Crystals of space group P3m1 compared by formation energy, lattice parameter a, maximum atomic spin moment and density

The table lists the formation energy, lattice parameter a, maximum atomic spin moment and density of 7 crystals of space group P3m1, all calculated with PBE+D3(BJ) in GPAW.

```json
[
  {"crystal": "NbReSe3S", "formation energy (eV/atom)": -0.5647, "a (Å)": 3.34, "max. spin moment of an atom (μB)": 0.2, "density (g/cm³)": 7.769},
  {"crystal": "ZrHfVTe6", "formation energy (eV/atom)": -0.6548, "a (Å)": 3.79, "max. spin moment of an atom (μB)": 1.3, "density (g/cm³)": 7.526},
  {"crystal": "HfVSnTe6", "formation energy (eV/atom)": -0.3691, "a (Å)": 3.91, "max. spin moment of an atom (μB)": 1.5, "density (g/cm³)": 7.380},
  {"crystal": "Ti2ReWS8", "formation energy (eV/atom)": -0.9792, "a (Å)": 3.23, "max. spin moment of an atom (μB)": 0.4, "density (g/cm³)": 5.643},
  {"crystal": "VMoTeS3", "formation energy (eV/atom)": -0.7898, "a (Å)": 3.24, "max. spin moment of an atom (μB)": 0.6, "density (g/cm³)": 5.615},
  {"crystal": "Zr3V2Se8S2", "formation energy (eV/atom)": -1.0910, "a (Å)": 3.58, "max. spin moment of an atom (μB)": 1.2, "density (g/cm³)": 5.519},
  {"crystal": "V2Mo2SeS7", "formation energy (eV/atom)": -0.9678, "a (Å)": 3.16, "max. spin moment of an atom (μB)": 0.7, "density (g/cm³)": 4.796}
]
```

The lattice parameter a spans from 3.16 Å for V2Mo2SeS7 to 3.91 Å for HfVSnTe6. As the lattice parameter a grows, the maximum atomic spin moment tends to grow with it, though not in every case. An exception appears between NbReSe3S (lattice parameter a 3.34 Å, maximum atomic spin moment 0.2 μB) and V2Mo2SeS7 (lattice parameter a 3.16 Å, maximum atomic spin moment 0.7 μB). The lattice parameter a is larger for NbReSe3S, but its maximum atomic spin moment is smaller. Among the 3 crystals that contain tellurium, the lattice parameter a averages 3.65 Å. Outside this group the average is 3.33 Å.